**Calculated volume per atom and median optical transition energy of crystals that contain oxygen**

This table gives calculated volume per atom and median optical transition energy for 11 crystals that contain oxygen. The method is PBEsol, and the calculations were done in GPAW.

```
crystal           volume per atom (Å³)  median optical transition energy (eV)
Mn3WO6 (R-3)                    11.651                                    2.0
TiNiO3 (R-3)                     9.826                                    4.0
W3MoO12 (I4mm)                  13.903                                    4.3
V2MoO8 (Cmm2)                   12.947                                    4.3
TeO2 (P4_12_12)                 14.387                                    5.7
KNbO3 (R3m)                     12.812                                    5.7
Ba3PdO4 (I4/mmm)                17.879                                    6.0
BaSrP2O6 (Cm)                   15.129                                    6.0
In2O3 (R-3c)                    12.710                                    7.1
Y2TaNbO8 (P2)                   11.991                                    8.3
ZnGeO3 (R3c)                     9.595                                    8.9
```

At one end of the median optical transition energy column stands ZnGeO3 with 8.9 eV. At the other end stands Mn3WO6 with 2.0 eV. No clear trend links the median optical transition energies to the volumes per atom in these data. The volume per atom of V2MoO8 is 12.947 Å³, close to the 12.710 Å³ of In2O3. The median optical transition energy, however, is 4.3 eV for V2MoO8 and 7.1 eV for In2O3.